A computational survey of Poisson's ratio, elastic constant C44, density of states near the Fermi level and longitudinal speed of sound in crystals of the Cu3Au type that contain ruthenium

We report the Poisson's ratio, elastic constant C44, density of states near the Fermi level and longitudinal speed of sound of 6 crystals of the Cu3Au type that contain ruthenium, calculated at the r2SCAN level with GPAW 26.7.0.

| crystal | Poisson's ratio | C44 (GPa) | DOS within 0.2 eV of the Fermi level (states/eV per atom) | longitudinal speed of sound (km/s) |
|---|---|---|---|---|
| GaRu3 | 0.41 | 74.9 | 1.415 | 5.4 |
| Ni3Ru | 0.32 | 146.8 | 1.681 | 6.2 |
| Pd3Ru | 0.32 | 121.1 | 1.480 | 5.4 |
| TaRu3 | 0.30 | 181.0 | 1.060 | 5.9 |
| NbRu3 | 0.30 | 178.7 | 1.059 | 6.4 |
| Ru3W | 0.27 | 236.7 | 0.861 | 6.3 |

Of the crystals considered, Ni3Ru has the highest density of states near the Fermi level, at 1.681 states/eV per atom, whereas Ru3W has the lowest, at 0.861 states/eV per atom. A higher Poisson's ratio is, for the most part, accompanied by a higher density of states near the Fermi level. Comparing GaRu3 with Ni3Ru illustrates a departure from the trend. With a Poisson's ratio of 0.41 against 0.32, GaRu3 might be expected to follow the pattern, yet its density of states near the Fermi level of 1.415 states/eV per atom is lower than the 1.681 states/eV per atom found for Ni3Ru.